Using the unnamed code with LDA, we calculated the Fermi velocity, Poisson's ratio, longitudinal speed of sound and Young's modulus of 7 crystals that contain titanium. The table summarises these values.

```
crystal	structure	mean Fermi velocity (×10⁵ m/s)	Poisson's ratio	longitudinal speed of sound (km/s)	Young's modulus (GPa)
TiPt3	Cu3Au type	2.604	0.30	5.034	339.8
Ti2AlMo	Heusler	3.153	0.38	6.191	126.0
TiInN2	P4/mmm	4.522	0.29	7.239	291.4
HfTiN2	P4/mmm	7.812	0.24	7.348	471.7
ZrTiN2	P4/mmm	7.633	0.25	8.963	446.6
ScTiN2	P4/mmm	6.754	0.20	10.301	484.1
TiN	rock salt	7.416	0.22	10.389	532.2
```

For the Fermi velocity, the two extremes are HfTiN2, at 7.812 ×10⁵ m/s, and TiPt3, at 2.604 ×10⁵ m/s. Crystals with a higher longitudinal speed of sound mostly have a higher Fermi velocity as well, although this is a tendency rather than a strict rule.

Not every pair follows this. Although ScTiN2 has a higher longitudinal speed of sound than HfTiN2 (10.301 km/s against 7.348 km/s), its Fermi velocity is lower (6.754 ×10⁵ m/s against 7.812 ×10⁵ m/s). TiInN2 and HfTiN2 have nearly the same longitudinal speed of sound (7.239 km/s and 7.348 km/s), yet their values of Fermi velocity differ clearly: 4.522 ×10⁵ m/s against 7.812 ×10⁵ m/s.